Substitution energy, change in volume per atom and distance to the site's neighbours of point defects in crystals that contain germanium: calculated values

We calculated the substitution energy, change in volume per atom and distance to the site's neighbours of 6 point defects in crystals that contain germanium with PBEsol, running Quantum ESPRESSO, and the values are set out in the table below.

| crystal | crystal structure | defect | substitution energy (eV) | change in volume (%) | mean distance to neighbours (Å) |
|---|---|---|---|---|---|
| Si5GeN8 | I-4 | S-doped, cell of 28 atoms | 4.5 | 4.7 | 2.20 |
| Si2GeN4 | Cc | O-doped, cell of 28 atoms | 0.6 | 1.2 | 1.86 |
| TaGe2B | P3m1 | Ga-doped, cell of 36 atoms | 0.3 | 0.0 | 2.18 |
| Si2Ge | P3m1 | Al-doped, cell of 24 atoms | 0.9 | 1.1 | 2.43 |
| GeSn | zinc blende | Al-doped, cell of 32 atoms | 0.1 | -1.4 | 2.50 |
| Zr3Ge3N8 | R3 | Hf-doped, cell of 28 atoms | -0.2 | -0.2 | 2.09 |

The substitution energy ranged from -0.2 eV for Hf-doped Zr3Ge3N8 to 4.5 eV for S-doped Si5GeN8. In most cases, a crystal with a larger change in volume per atom than another also had a higher substitution energy. One exception was O-doped Si2GeN4: its change in volume per atom was larger than that of Al-doped Si2Ge (1.2 % against 1.1 %), yet its substitution energy, 0.6 eV, was lower than the 0.9 eV of Al-doped Si2Ge. The 3 crystals that contain silicon had a mean substitution energy of 2.0 eV, the others one of 0.1 eV. Energies of the neutral defects were calculated for atoms exchanged with the pure elements.